The Debye temperature and elastic constant C44 of 9 crystals that contain carbon were calculated with PET-MAD-S 1.6 in UPET 0.3.1 and are listed below.

```
crystal              elastic Debye temperature (K)  C44 (GPa)
HfTa3C4 (P4/mmm)                               477       97.2
YHfC2 (R-3m)                                   479      116.0
Hf4BC3 (Pm-3m)                                 503      143.9
WMoSiC (P3m1)                                  521      183.3
Ta3Al3C5 (P6_3/mmc)                            576      175.8
Zr4CN3 (Pm-3m)                                 656      119.9
WSi3C4 (P3m1)                                  707      103.3
Ti2Si3C5 (R3m)                                 813       73.9
Cr2CO (P-6m2)                                  837      209.9
```

Debye temperature: maximum 837 K (Cr2CO), minimum 477 K (HfTa3C4). In this table, elastic constant C44 and Debye temperature show no clear relation. Of the crystals, 3 contain hafnium. Their mean Debye temperature is 486 K, against 685 K for the others.